Here we summarize MACE-MPA-0+D3(BJ) calculations in MACE 0.3.16 of the longitudinal speed of sound and Young's modulus for 9 crystals that contain phosphorus.

```
crystal          structure  longitudinal speed of sound (km/s)  Young's modulus (GPa)
Y2AsPO8              I-4m2                                 7.0                 151.26
Ca3Ag3AsP2             P-6                                 5.0                 108.97
InP               wurtzite                                 4.8                  73.80
Al4AsP3               Amm2                                 7.5                 109.03
ZnSnSbP         I2_12_12_1                                 4.1                  53.45
Al3In3Sb2As2P2          Cm                                 4.7                  70.11
Ga2AsP                 R3m                                 5.3                 104.37
GaIn3As3P             Amm2                                 4.2                  61.94
Ga4InP5                R3m                                 5.5                  98.53
```

The longitudinal speed of sound is highest for Al4AsP3, with 7.5 km/s, and lowest for ZnSnSbP, with 4.1 km/s. Crystals with a higher Young's modulus mostly have a higher longitudinal speed of sound as well, though the trend is not strict. The trend does not hold for Ca3Ag3AsP2 and Ga4InP5. With 108.97 GPa against 98.53 GPa, Ca3Ag3AsP2 has the higher Young's modulus, and still its longitudinal speed of sound, at 5.0 km/s, is lower than that of Ga4InP5, at 5.5 km/s. For Ca3Ag3AsP2 and Al4AsP3, the Young's modulus hardly differs (108.97 GPa against 109.03 GPa), whereas the longitudinal speed of sound does (5.0 km/s against 7.5 km/s).